# Values of density of states near the Fermi level and work function for films that contain molybdenum

Below are 11 films that contain molybdenum with their density of states near the Fermi level and work function. The values come from calculations with LDA, run in CP2K. The geometries come from an earlier relaxation with PBE.

```
crystal,crystal structure,film,DOS within 0.2 eV of the Fermi level (states/eV per atom),work function (eV)
Ti3Co2Mo(110),Fmm2,8.6 Å,1.29,4.269
MoP(11-20),WC type,9.7 Å,0.91,4.981
TiMoN(100),I-4m2,6.4 Å,0.89,4.202
AgMo4(010),Fmmm,4.4 Å,0.77,4.904
Al12Mo(001),Im-3,3.8 Å,0.71,4.300
TiAl6Mo(010),C2/m,5.7 Å,0.64,4.527
Mo2AsP(010),Pmc2_1,12.8 Å,0.61,3.835
TiMoHN(11-20),R3m,7.4 Å,0.60,3.892
TiMoSi2Ge2(110),F222,8.4 Å,0.59,4.451
VMoN2(10-10),P6_3/mmc,9.7 Å,0.57,5.118
AlCu2Mo(110),P4/mmm,7.9 Å,0.47,4.741
```

At 5.118 eV, the work function of VMoN2(10-10) is the largest here. The work function of Mo2AsP(010), 3.835 eV, is the smallest. Knowing the density of states near the Fermi level of a crystal here says little about its work function. The mean work function is 4.268 eV for the 5 crystals that contain titanium and 4.646 eV for the rest.